**Debye temperature, density, elastic constant C44 and bulk modulus across crystals of space group P6/mmm**

What the table holds is the Debye temperature, density, elastic constant C44 and bulk modulus of 11 crystals of space group P6/mmm, and every value comes from a PET-OMat-S calculation run in UPET 0.3.1.

| crystal | elastic Debye temperature (K) | density (g/cm³) | C44 (GPa) | bulk modulus (GPa) |
|---|---|---|---|---|
| LaAg2 | 152 | 7.88 | 16.4 | 49.8 |
| In2Ni3Au | 251 | 9.70 | 31.9 | 108.9 |
| YbPt5 | 264 | 17.44 | 72.2 | 187.9 |
| CaLi9Co2 | 294 | 1.73 | 5.8 | 19.7 |
| LaRh5 | 309 | 10.26 | 59.5 | 160.3 |
| Ce2Pt3Ru3B4 | 365 | 12.08 | 107.8 | 205.8 |
| LuCo3P2 | 443 | 8.91 | 68.6 | 175.3 |
| VCo6Ge6 | 475 | 8.32 | 86.4 | 170.2 |
| ScFe3B2 | 535 | 6.12 | 136.4 | 203.2 |
| ScNi3B2 | 623 | 6.43 | 119.5 | 204.8 |
| TiB2 | 1183 | 4.49 | 246.5 | 247.9 |

On the whole, elastic constant C44 and Debye temperature go up together, in the sense that crystals whose elastic constant C44 is higher mostly have a higher Debye temperature. Take In2Ni3Au and CaLi9Co2, though. The elastic constant C44 of In2Ni3Au is higher, 31.9 GPa to 5.8 GPa, but its Debye temperature, at 251 K, is lower than the 294 K of CaLi9Co2.

A further pair goes against the trend. Comparing YbPt5 with LaRh5, the elastic constant C44 is 72.2 GPa against 59.5 GPa, so YbPt5 has the higher elastic constant C44, while its Debye temperature comes out lower: 264 K against 309 K. Of all the crystals here, TiB2 gives the highest Debye temperature, 1183 K, and LaAg2 the lowest Debye temperature, 152 K. The 4 crystals that contain boron have a mean Debye temperature of 676 K, and the rest a mean of 313 K.